Interlayer binding energy, work function and density of states near the Fermi level for sheets that contain sulfur

This table holds calculated interlayer binding energy, work function and density of states near the Fermi level for 6 sheets that contain sulfur. The method was PBE+D3(BJ), and the program was VASP.

```json
[
  {"crystal": "VS2", "form": "parallel, S over a deeper S", "binding energy of the two layers (J/m²)": 0.5981, "work function (eV)": 5.5, "DOS within 0.2 eV of the Fermi level (states/eV per atom)": 0.7},
  {"crystal": "NbS2", "form": "turned 180°, S over a hollow", "binding energy of the two layers (J/m²)": 0.5673, "work function (eV)": 6.1, "DOS within 0.2 eV of the Fermi level (states/eV per atom)": 0.8},
  {"crystal": "Ta2SiS2", "form": "parallel, S over Si", "binding energy of the two layers (J/m²)": 0.5613, "work function (eV)": 5.1, "DOS within 0.2 eV of the Fermi level (states/eV per atom)": 0.3},
  {"crystal": "TaS2", "form": "parallel, S over a deeper S", "binding energy of the two layers (J/m²)": 0.5585, "work function (eV)": 5.1, "DOS within 0.2 eV of the Fermi level (states/eV per atom)": 0.5},
  {"crystal": "HfTeS", "form": "parallel, S over Te", "binding energy of the two layers (J/m²)": 0.2785, "work function (eV)": 5.2, "DOS within 0.2 eV of the Fermi level (states/eV per atom)": 0.3},
  {"crystal": "MnS2", "form": "parallel, S over S", "binding energy of the two layers (J/m²)": 0.2551, "work function (eV)": 5.7, "DOS within 0.2 eV of the Fermi level (states/eV per atom)": 0.3}
]
```

A higher density of states near the Fermi level usually goes with a higher interlayer binding energy in this table. Not all pairs follow the trend. NbS2 has a higher density of states near the Fermi level than VS2 (0.8 states/eV per atom vs. 0.7 states/eV per atom). Its interlayer binding energy is lower, though: 0.5673 J/m² vs. 0.5981 J/m². Top of the range in interlayer binding energy: VS2, 0.5981 J/m². Bottom: MnS2, 0.2551 J/m².